# Ionisation energy and electron affinity of films with (110) faces

For 11 films with (110) faces, the table gives the ionisation energy and electron affinity. These values come from calculations with r2SCAN, carried out in the unnamed code. The structures used here were not relaxed with the same method. They had been relaxed earlier with PBEsol.

| crystal | crystal structure | film | ionisation energy (eV) | electron affinity (eV) |
|---|---|---|---|---|
| Zn2CuPbO4(110) | – | 8 Å, Pb at the surface | 4.79 | 4.415 |
| ScNiSb(110) | half-Heusler | 14.9 Å | 3.90 | 3.752 |
| ZnCuO2(110) | – | 8 Å, Cu at the surface | 4.69 | 4.638 |
| GaCuSe2(110) | I-42d | 17.7 Å | 5.20 | 4.132 |
| PdSe2(110) | Pa-3 | 4.5 Å | 5.26 | 5.141 |
| SiGe(110) | C2/c | 9.9 Å, H-capped | 4.92 | 3.339 |
| PbSe(110) | rock salt | 8.7 Å | 4.90 | 3.534 |
| Ca3CdO4(110) | P4/mmm | 11.9 Å | 4.26 | 1.881 |
| Ge3Sn(110) | C2/m | 4.0 Å, H-capped | 5.57 | 3.086 |
| CdTe(110) | zinc blende | 6.9 Å | 5.46 | 3.501 |
| Mg3ZnO4(110) | P4/mmm | 10.6 Å | 4.94 | 1.879 |

Of all the crystals listed, PdSe2(110) has the largest electron affinity (5.141 eV) and Mg3ZnO4(110) the smallest (1.879 eV). If we set the ionisation energy against the electron affinity, no clear pattern emerges for these crystals. Compare SiGe(110) with Mg3ZnO4(110). The ionisation energy is almost equal (4.92 eV against 4.94 eV), while the electron affinity is 3.339 eV for the one and 1.879 eV for the other.